For 13 films that contain oxygen, the ionisation energy and electron affinity were calculated with HSE06@PBE, using GPAW. The results are given in the following table. These calculations were performed on structures relaxed in advance with r2SCAN.

\begin{tabular}{lrrrr}
\hline
crystal & crystal structure & film & ionisation energy (eV) & electron affinity (eV) \\
\hline
Li2O(111) & antifluorite & 10.5 Å & 5.160 & 0.89 \\
NaHO(010) & P2\_1/m & 10.1 Å & 5.639 & 1.31 \\
HfO2(001) & P2\_1/c & 10.5 Å & 8.427 & 2.38 \\
NaNO2(100) & Imm2 & 8.9 Å & 6.718 & 2.50 \\
ZrHfO4(010) & Pc & 10.1 Å & 8.210 & 2.95 \\
Li2TaNbO6(11-20) & R-3 & 10.3 Å & 8.176 & 3.02 \\
PbHBrO(100) & Pnma & 3.6 Å & 6.630 & 3.04 \\
PbSO3(010) & P2\_1/m & 8.1 Å & 6.777 & 3.13 \\
SiO2(100) & rutile & 6.3 Å & 10.082 & 3.38 \\
TaAlO4(110) & I4\_1md & 4.6 Å & 9.226 & 3.48 \\
Nb2O5(010) & Pmmn & 19.3 Å & 6.998 & 3.83 \\
HfGeO4(100) & Cmmm & 6.5 Å & 9.313 & 5.89 \\
SnO2(001) & Pbcn & 7.9 Å & 8.528 & 6.37 \\
\hline
\end{tabular}

In most cases, a higher ionisation energy was accompanied by a larger electron affinity. This did not hold for HfO2(001) and PbHBrO(100). The ionisation energy of HfO2(001), 8.427 eV, exceeded that of PbHBrO(100), 6.630 eV, but the electron affinity of HfO2(001) was smaller, at 2.38 eV against 3.04 eV. A similar ionisation energy did not imply a similar electron affinity: TaAlO4(110) and HfGeO4(100), with 9.226 eV and 9.313 eV, had an electron affinity of 3.48 eV and 5.89 eV respectively. The electron affinity ranged from 0.89 eV for Li2O(111) to 6.37 eV for SnO2(001).